All effective electron mass and minimum direct gap values in the following table come from GLLB-SC calculations in GPAW 26.7.0. The table covers 11 crystals that contain potassium. For the structures themselves I relied on a prior relaxation with PBEsol. Calculations of this kind do not tell us whether all of these crystals can be made, and some of them exist only on paper.

| crystal | structure | electron mass (mₑ) | minimum direct gap (eV) |
|---|---|---|---|
| K3NbO8 | I-42m | 4.283 | 5.509 |
| K2GeAs2 | Ibam | 1.494 | 2.054 |
| Cs2KYCl6 | Fm-3m | 1.261 | 9.030 |
| KLiI2O8 | R-3m | 0.742 | 4.839 |
| KCNO | R3m | 0.700 | 9.006 |
| K2S3 | Cmc2_1 | 0.614 | 2.766 |
| KH | rock salt | 0.604 | 7.636 |
| K3NaS2O8 | P-3m1 | 0.568 | 10.087 |
| KCl | rock salt | 0.499 | 9.966 |
| CsKAgBiBr6 | F-43m | 0.293 | 3.352 |
| K3Bi | Fm-3m | 0.161 | 1.941 |

I find no clear connection between minimum direct gap and effective electron mass among these crystals.